# Crystals of space group P-6m2: maximum zone-centre phonon frequency without LO shift, mean nearest-neighbour distance and formation energy

Listed below are 13 crystals of space group P-6m2. For each, the maximum zone-centre phonon frequency without LO shift, mean nearest-neighbour distance and formation energy were calculated with SevenNet-l3i5, using SevenNet.

```
crystal    max. phonon at Γ, no LO shift (cm⁻¹)  mean nearest-neighbour distance (Å)  formation energy (eV/atom)
NaZnCO3F                                 1435.2                               1.6580                       -1.73
CsAl2AgO4                                 642.0                               2.0992                       -1.80
Nb2CrN3                                   739.2                               2.1260                       -0.72
CrW2N3                                    497.3                               2.1404                       -0.31
TaCu2BrN2                                 442.6                               2.1621                       -0.07
YCuSO                                     373.2                               2.1624                       -1.53
KAgMo2C2                                  601.3                               2.3428                        0.46
Al3Co2Cu3                                 370.9                               2.3777                       -0.20
Ni4PtGe                                   267.7                               2.4089                       -0.08
PdRu4Si                                   259.3                               2.5070                        0.07
Cu3Te2Se                                  218.5                               2.5130                       -0.05
BaSrGe2S6                                 323.4                               2.6103                       -0.91
Na6SiO                                    311.1                               2.6839                       -0.19
```

A higher maximum zone-centre phonon frequency without LO shift tends to go with a smaller mean nearest-neighbour distance. The rule does not hold for every pair. KAgMo2C2 and TaCu2BrN2 go against this tendency. KAgMo2C2 has the higher maximum zone-centre phonon frequency without LO shift of the two (601.3 cm⁻¹ against 442.6 cm⁻¹). Yet its mean nearest-neighbour distance is larger (2.3428 Å against 2.1621 Å). The maximum zone-centre phonon frequency without LO shift ranges from 218.5 cm⁻¹ for Cu3Te2Se to 1435.2 cm⁻¹ for NaZnCO3F.